Fermi velocity, formation energy, volume per atom and density of states near the Fermi level of crystals that contain niobium

The Fermi velocity, formation energy, volume per atom and density of states near the Fermi level given here for 9 crystals that contain niobium are results of PBEsol calculations run in ABINIT 10.8.3.

| crystal | mean Fermi velocity (×10⁵ m/s) | formation energy (eV/atom) | volume per atom (Å³) | DOS within 0.2 eV of the Fermi level (states/eV per atom) |
|---|---|---|---|---|
| Nb2SiC (P-6m2) | 3.140 | −0.383 | 13.615 | 0.4 |
| TiNbRuMo (F-43m) | 4.046 | −0.353 | 15.248 | 0.8 |
| TaNbP2 (P-6m2) | 3.508 | −1.063 | 15.530 | 0.2 |
| NbMo3 (Cmmm) | 7.231 | −0.060 | 15.825 | 0.5 |
| NbWMo2 (F-43m) | 7.299 | −0.074 | 15.890 | 0.5 |
| NbMo2 (Fmmm) | 8.038 | −0.076 | 15.990 | 0.5 |
| TaNbMo2 (Cmm2) | 6.147 | −0.068 | 16.391 | 0.6 |
| NbAg (R-3m) | 5.583 | 0.268 | 17.083 | 0.9 |
| Ta3Nb (Cmmm) | 4.549 | 0.004 | 17.654 | 1.4 |

Of all entries, Ta3Nb has the largest volume per atom (17.654 Å³) and Nb2SiC the smallest volume per atom (13.615 Å³). In general, the formation energy is higher where the volume per atom is larger. The tendency does not hold for NbMo2 and NbMo3. Although NbMo2 has a larger volume per atom, 15.990 Å³ against 15.825 Å³, its formation energy of −0.076 eV/atom is lower than the −0.060 eV/atom of NbMo3.